The table lists band gap and refractive index for 7 crystals that contain oxygen, calculated with SG4 in VASP. The geometries of the crystals come from an earlier relaxation with r2SCAN. The mean atomic mass depends only on the formula of a crystal and is therefore not part of the calculated results.

| crystal | band gap (eV) | mean atomic mass (u) | long-wavelength refractive index |
|---|---|---|---|
| CaTiO3 (R3c) | 2.8 | 27 | 2.408 |
| MgTiZnSnO6 (R3) | 2.8 | 35 | 2.194 |
| SrTiO3 (R3c) | 2.0 | 37 | 2.483 |
| Nb2O5 (C2/m) | 2.3 | 38 | 2.260 |
| Sr2TiO4 (I4/mmm) | 2.0 | 41 | 2.248 |
| Sr4TiSnO8 (C2/m) | 3.2 | 46 | 2.096 |
| Sr2SnO4 (Cmce) | 2.9 | 51 | 1.992 |

The refractive index ranges from 1.992 for Sr2SnO4 to 2.483 for SrTiO3. On the whole, refractive index and band gap move in opposite directions here: where the refractive index is higher, the band gap is mostly smaller. The comparison of CaTiO3 with Sr2TiO4 runs against the tendency: the refractive index of CaTiO3 is higher (2.408 against 2.248), whereas its band gap is larger (2.8 eV against 2.0 eV). Among the 3 crystals that contain tin, the refractive index averages 2.094. For the remaining crystals, the average is 2.350.